## Crystals that contain phosphorus: volume per atom and density

For 10 crystals that contain phosphorus we ran optB88-vdW calculations in CP2K. The table shows the resulting volume per atom and density. The mean atomic mass in the table is not a calculated result. It follows directly from the formula.

```
crystal,mean atomic mass (u),volume per atom (Å³),density (g/cm³)
B2AsP (P-4m2),31.9,12.8,4.13
Al4As3P (P-43m),45.5,22.8,3.31
Al3InAs2P2 (P3m1),50.9,23.6,3.59
AlIn2AsP2 (Cm),65.6,25.5,4.27
Ga4As3P (P-43m),66.8,23.3,4.77
In2PN (P-6m2),68.7,25.7,4.43
Nb3AsP2 (Fdd2),69.3,16.9,6.80
In2AsP (P-4m2),83.9,28.3,4.92
Ga4Sb3P (P-43m),84.4,27.9,5.02
In4As3P (P-43m),89.4,29.2,5.09
```

Nb3AsP2 comes out on top in density, at 6.80 g/cm³, while Al4As3P sits at the bottom with 3.31 g/cm³. On the whole, a higher density goes with a higher mean atomic mass in this table. Expect some exceptions.

An example that breaks the pattern: Nb3AsP2 (density 6.80 g/cm³, mean atomic mass 69.3 u) and Ga4Sb3P (density 5.02 g/cm³, mean atomic mass 84.4 u). Although the density of Nb3AsP2 is higher, its mean atomic mass is lower. Why is Ga4Sb3P less dense than Nb3AsP2 when its atoms are heavier? The answer lies entirely in the volume. Each atom in Ga4Sb3P takes up 27.9 Å³, in Nb3AsP2 only 16.9 Å³. Taking only the 3 crystals that contain aluminium, the mean density comes to 3.72 g/cm³. The rest of the table gives 5.02 g/cm³.